Calculations with vdW-DF-cx in SIESTA provide the volume per atom, effective electron mass and lattice parameter c of the 6 crystals of space group C222 gathered in the table below. Of the quantities in the table, only the mean atomic mass is not a calculated result, being given by the formula of each crystal.

```
crystal    mean atomic mass (u)  volume per atom (Å³)  electron mass (mₑ)   c (Å)
Si2SnO6                      30                16.119               0.776  5.8831
Ti2GeO6                      29                18.654               3.008  6.2107
TiGe2O6                      32                17.637               1.711  6.1139
Zn5TeSeS3                    63                22.283               0.129  5.6393
Si2GeO6                      25                14.701               0.702  5.7058
HfSi2O6                      37                17.043               0.561  5.9946
```

A tendency can be seen between the two properties, in that a larger effective electron mass usually comes with a larger lattice parameter c. Compare Si2SnO6 and HfSi2O6. Although the effective electron mass of Si2SnO6 is larger (0.776 mₑ against 0.561 mₑ), its lattice parameter c (5.8831 Å) is smaller than the 5.9946 Å of HfSi2O6. Among these crystals the lattice parameter c is largest for Ti2GeO6, at 6.2107 Å, and smallest for Zn5TeSeS3, at 5.6393 Å.